Here we summarize r2SCAN calculations in the unnamed code of the elastic constant C11, Young's modulus, Poisson's ratio and elastic constant C12 for 15 crystals of space group P3m1.

```json
[
  {"crystal": "Si7GeC8", "C11 (GPa)": 512.1, "Young's modulus (GPa)": 456, "Poisson's ratio": 0.159, "C12 (GPa)": 107.74},
  {"crystal": "Ge11Sn", "C11 (GPa)": 135.1, "Young's modulus (GPa)": 116, "Poisson's ratio": 0.207, "C12 (GPa)": 37.12},
  {"crystal": "TiNb2MoN4", "C11 (GPa)": 549.1, "Young's modulus (GPa)": 517, "Poisson's ratio": 0.232, "C12 (GPa)": 191.71},
  {"crystal": "Ga4SbAs2P", "C11 (GPa)": 129.3, "Young's modulus (GPa)": 106, "Poisson's ratio": 0.239, "C12 (GPa)": 43.81},
  {"crystal": "NbMoCN", "C11 (GPa)": 506.1, "Young's modulus (GPa)": 495, "Poisson's ratio": 0.249, "C12 (GPa)": 231.16},
  {"crystal": "YScInN3", "C11 (GPa)": 360.2, "Young's modulus (GPa)": 275, "Poisson's ratio": 0.254, "C12 (GPa)": 111.84},
  {"crystal": "HfTiCN", "C11 (GPa)": 498.4, "Young's modulus (GPa)": 371, "Poisson's ratio": 0.256, "C12 (GPa)": 158.21},
  {"crystal": "Al6Sb3As2P", "C11 (GPa)": 121.1, "Young's modulus (GPa)": 96, "Poisson's ratio": 0.256, "C12 (GPa)": 38.67},
  {"crystal": "Al4SbAs2P", "C11 (GPa)": 131.9, "Young's modulus (GPa)": 104, "Poisson's ratio": 0.259, "C12 (GPa)": 46.88},
  {"crystal": "ZnBeTeSe", "C11 (GPa)": 111.1, "Young's modulus (GPa)": 89, "Poisson's ratio": 0.259, "C12 (GPa)": 39.89},
  {"crystal": "In4SbAs2P", "C11 (GPa)": 91.6, "Young's modulus (GPa)": 68, "Poisson's ratio": 0.293, "C12 (GPa)": 40.68},
  {"crystal": "Rb2KNb3O9", "C11 (GPa)": 213.2, "Young's modulus (GPa)": 86, "Poisson's ratio": 0.364, "C12 (GPa)": 71.61},
  {"crystal": "MgCd5Se3S3", "C11 (GPa)": 82.9, "Young's modulus (GPa)": 45, "Poisson's ratio": 0.364, "C12 (GPa)": 44.06},
  {"crystal": "CdHg2Se3", "C11 (GPa)": 74.3, "Young's modulus (GPa)": 38, "Poisson's ratio": 0.375, "C12 (GPa)": 41.49},
  {"crystal": "Al2CuAu", "C11 (GPa)": 145.8, "Young's modulus (GPa)": 79, "Poisson's ratio": 0.389, "C12 (GPa)": 99.73}
]
```

As a rule, the Young's modulus is lower where the Poisson's ratio is higher, with some exceptions. Compare NbMoCN and Ge11Sn. The Poisson's ratio is higher for NbMoCN (0.249 against 0.207), but the Young's modulus of NbMoCN is higher (495 GPa against 116 GPa), contrary to the trend. The Poisson's ratio is highest for Al2CuAu, with 0.389, and lowest for Si7GeC8, with 0.159.